**Band gap and maximum atomic spin moment across crystals that contain oxygen**

For 8 crystals that contain oxygen, band gap and maximum atomic spin moment were calculated with PBE0, using VASP 6.6.1. The results are tabulated below. All structures were relaxed with PBE before these calculations. The mean atomic mass column comes from the chemical formula, not from the calculations.

| crystal | band gap (eV) | max. spin moment of an atom (μB) | mean atomic mass (u) |
|---|---|---|---|
| VMn2BiO7 (Cm) | 2.848 | 3.8 | 43.80 |
| V2CdP4O14 (P-1) | 3.813 | 1.9 | 26.77 |
| V2ZnP4O14 (P-1) | 3.876 | 1.9 | 24.53 |
| LiTiFeO4 (Imm2) | 3.922 | 4.1 | 24.95 |
| YFeBi2O6 (R3) | 3.940 | 4.2 | 65.87 |
| SrNbCrPbO6 (F-43m) | 3.967 | 2.8 | 53.57 |
| LiHfFeO4 (I-4m2) | 4.775 | 4.2 | 43.61 |
| Ba2GdSbO6 (Fm-3m) | 5.871 | 6.8 | 64.97 |

Band gap and maximum atomic spin moment tend to rise together: where band gap is larger, maximum atomic spin moment is usually larger. An exception: V2ZnP4O14 has a larger band gap than VMn2BiO7 (3.876 eV, 2.848 eV), while its maximum atomic spin moment of 1.9 μB is smaller than the 3.8 μB of VMn2BiO7. With band gap of 3.876 eV and 3.940 eV, V2ZnP4O14 and YFeBi2O6 are near twins in that respect. In maximum atomic spin moment they differ: 1.9 μB and 4.2 μB.

Calculations of this kind leave open whether each crystal can be made. Some of them exist only on paper.